The following table gives the calculated static permittivity, effective electron mass and longitudinal speed of sound for each of 10 crystals of two elements. All values were obtained with PBEsol in VASP 6.6.1.

```
crystal     structure  static relative permittivity  electron mass (mₑ)  longitudinal speed of sound (km/s)
Y2O3             R-3c                         15.71                 0.5                                 6.7
ZnS            P6_3mc                          8.93                 0.2                                 5.5
Mg2C     antifluorite                         16.65                 0.3                                 9.1
RbO              Immm                          6.09                 0.7                                 3.4
Li2Te    antifluorite                          8.27                 0.3                                 3.9
Li2Se    antifluorite                          7.80                 0.4                                 4.9
AuCl         I4_1/amd                          6.02                 0.2                                 1.7
SiO2           P3_221                          4.64                 0.5                                 5.7
Li3As        P6_3/mmc                         11.97                 0.3                                 5.6
GaN          wurtzite                         10.41                 0.2                                 7.4
```

- A general tendency may be observed here: the higher the static permittivity, the higher, as a rule, the longitudinal speed of sound.
- Consider, as a counterexample, Li2Te and SiO2. The static permittivity is 8.27 for Li2Te and 4.64 for SiO2, whereas the longitudinal speed of sound is 3.9 km/s and 5.7 km/s, so the longitudinal speed of sound of Li2Te is lower despite its higher static permittivity.
- The highest static permittivity in the table belongs to Mg2C (16.65), the lowest to SiO2 (4.64).